The table below covers 16 crystals of space group C2/m and gives the formation energy, density and volume per atom of each. PBE calculations in SIESTA supply every value.

| crystal | formation energy (eV/atom) | density (g/cm³) | volume per atom (Å³) |
|---|---|---|---|
| TaNbRe2 | -0.184 | 16.37 | 16.4 |
| TaNbW2 | -0.058 | 15.59 | 17.1 |
| Ta3Nb4N7 | -1.141 | 11.00 | 10.9 |
| Zr2Nb2ReW | -0.176 | 10.63 | 19.2 |
| Zr7HfC8 | -0.975 | 7.27 | 13.0 |
| LiHf2BiO6 | -2.581 | 7.13 | 15.6 |
| AlAuS2 | -0.481 | 6.54 | 18.3 |
| Sr2ZrRuO6 | -2.642 | 5.77 | 13.3 |
| In3Cu5O4 | -0.420 | 5.72 | 17.6 |
| ZrTi5N6 | -1.921 | 5.68 | 10.1 |
| Pb2AsPS6 | -0.196 | 5.40 | 21.9 |
| ScGaO3 | -2.757 | 4.43 | 12.2 |
| MgZn | -0.040 | 4.12 | 18.1 |
| Si4Ge3 | 0.384 | 3.87 | 20.2 |
| V2Mn2O7 | -2.192 | 3.84 | 12.7 |
| Li2ScAsS4 | -1.259 | 2.97 | 18.3 |

At 0.384 eV/atom, the formation energy of Si4Ge3 is the highest in the table. ScGaO3 sits at the other end with -2.757 eV/atom. A larger volume per atom generally goes with a higher formation energy in this table.

Compare Li2ScAsS4 with TaNbRe2: Li2ScAsS4 has a larger volume per atom (18.3 Å³ against 16.4 Å³), and still its formation energy is lower (-1.259 eV/atom against -0.184 eV/atom). A further exception involves LiHf2BiO6 and Ta3Nb4N7. LiHf2BiO6 has the larger volume per atom (15.6 Å³ against 10.9 Å³), but its formation energy is lower (-2.581 eV/atom against -1.141 eV/atom).